This section reports the band gap, formation energy and mean nearest-neighbour distance of 10 crystals of space group Cm. The values were calculated with the unnamed code, using rVV10. The mean atomic mass listed for each crystal is fixed by its formula rather than computed.

| crystal | mean atomic mass (u) | band gap (eV) | formation energy (eV/atom) | mean nearest-neighbour distance (Å) |
|---|---|---|---|---|
| AlB2PN2 | 17.93 | 1.4 | -0.587 | 1.60 |
| Bi3As | 175.47 | 0.0 | 0.064 | 2.93 |
| W4Te5Se3 | 134.19 | 0.8 | -0.139 | 2.66 |
| Sn2TeSeS2 | 84.69 | 0.0 | -0.293 | 2.74 |
| Ge4TeSe2S | 76.02 | 0.9 | -0.241 | 2.59 |
| WMo3Te5S3 | 100.49 | 0.4 | -0.407 | 2.57 |
| AlGa2InO6 | 37.72 | 1.9 | -2.103 | 1.91 |
| V2Te2SeS | 78.02 | 0.0 | -0.515 | 2.52 |
| PtGe4Te4S | 102.81 | 0.0 | -0.121 | 2.71 |
| Nb4Te5S3 | 92.15 | 0.0 | -0.672 | 2.63 |

The 6 crystals that contain sulfur have a mean band gap of 0.2 eV, against 1.0 eV for the rest. An inverse relation between band gap and mean nearest-neighbour distance is observed: a larger band gap mostly goes with a smaller mean nearest-neighbour distance. A counterexample is W4Te5Se3, whose band gap (0.8 eV) is larger than that of V2Te2SeS (0.0 eV) but whose mean nearest-neighbour distance (2.66 Å) is larger than the value for V2Te2SeS (2.52 Å). It cannot be concluded from these calculations that all of the crystals can be prepared, and some of them exist only on paper.